**Crystals of space group Pm that contain arsenic: mean nearest-neighbour distance, band gap, density and formation energy**

For this report I calculated the mean nearest-neighbour distance, band gap, density and formation energy of 16 crystals of space group Pm that contain arsenic, using LDA in GPAW 26.7.0, and the results are gathered in the table below.

| crystal | mean nearest-neighbour distance (Å) | band gap (eV) | density (g/cm³) | formation energy (eV/atom) |
|---|---|---|---|---|
| Al2In4B2Sb3As5 | 2.346 | 0.000 | 5.51 | 0.0227 |
| Al3SbAs3P | 2.439 | 0.000 | 4.19 | -0.2251 |
| GaIn3SbAs2P | 2.510 | 0.000 | 5.59 | -0.1819 |
| AlGaIn2SbAs3 | 2.519 | 0.000 | 5.36 | -0.2231 |
| GaIn7As8 | 2.561 | 0.000 | 5.75 | -0.2175 |
| In4SbAs2P | 2.589 | 0.000 | 5.67 | -0.1651 |
| AlGa4In3As8 | 2.472 | 0.201 | 5.39 | -0.2805 |
| Al2InBAs4 | 2.279 | 0.505 | 4.76 | -0.1486 |
| Al3Ga2In3As8 | 2.470 | 0.586 | 5.03 | -0.3221 |
| Ga2Sb2As3P | 2.444 | 0.606 | 5.30 | -0.0549 |
| Al5Ga2In3As10 | 2.456 | 0.611 | 4.79 | -0.3451 |
| Al4SbAs2P | 2.428 | 0.643 | 3.68 | -0.3958 |
| AlGa3As2P2 | 2.373 | 0.981 | 4.39 | -0.3840 |
| Al3InAs3P | 2.424 | 1.015 | 4.10 | -0.4137 |
| Al3GaAs3P | 2.398 | 1.140 | 3.88 | -0.4546 |
| Al3GaAs2P2 | 2.375 | 1.399 | 3.55 | -0.4825 |

Broadly speaking, the density falls as the band gap rises, though there are some exceptions. Ga2Sb2As3P goes against this. Its band gap is larger than that of Al3SbAs3P (0.606 eV against 0.000 eV), yet its density is higher (5.30 g/cm³ against 4.19 g/cm³). The density is highest for GaIn7As8, at 5.75 g/cm³, and lowest for Al3GaAs2P2, at 3.55 g/cm³. Taking the 10 crystals that contain indium on their own gives a mean density of 5.20 g/cm³, while the rest of the table averages 4.17 g/cm³. Band gaps calculated with LDA are usually smaller than measured ones.